# Table of density and volume per atom for crystals that contain arsenic

Calculated here with r2SCAN in VASP: density and volume per atom of 6 crystals that contain arsenic, one row per crystal. Mean atomic mass comes from the chemical formula, not from the calculations.

| crystal | mean atomic mass (u) | density (g/cm³) | volume per atom (Å³) |
|---|---|---|---|
| As2Se (P6/mmm) | 76.27 | 6.231 | 20.33 |
| BAs3 (Pm-3n) | 58.89 | 5.839 | 16.75 |
| InBAs2 (I-42d) | 68.87 | 5.758 | 19.86 |
| Ga2BAs3 (P3m1) | 62.50 | 5.265 | 19.71 |
| CaIn2As2 (P6_3/mmc) | 83.91 | 5.175 | 26.93 |
| Al3InAs4 (P-43m) | 61.93 | 4.258 | 24.15 |

At the top of the range sits CaIn2As2, with a volume per atom of 26.93 Å³. BAs3 is at the bottom with 16.75 Å³. On the whole, volume per atom and mean atomic mass rise together. Where the volume per atom is larger, the mean atomic mass is mostly higher too. Compared with InBAs2, Al3InAs4 has a larger volume per atom, 24.15 Å³ against 19.86 Å³, and nevertheless a lower mean atomic mass, 61.93 u against 68.87 u. Mean volume per atom: 18.77 Å³ for the 3 crystals that contain boron, 23.80 Å³ for all others.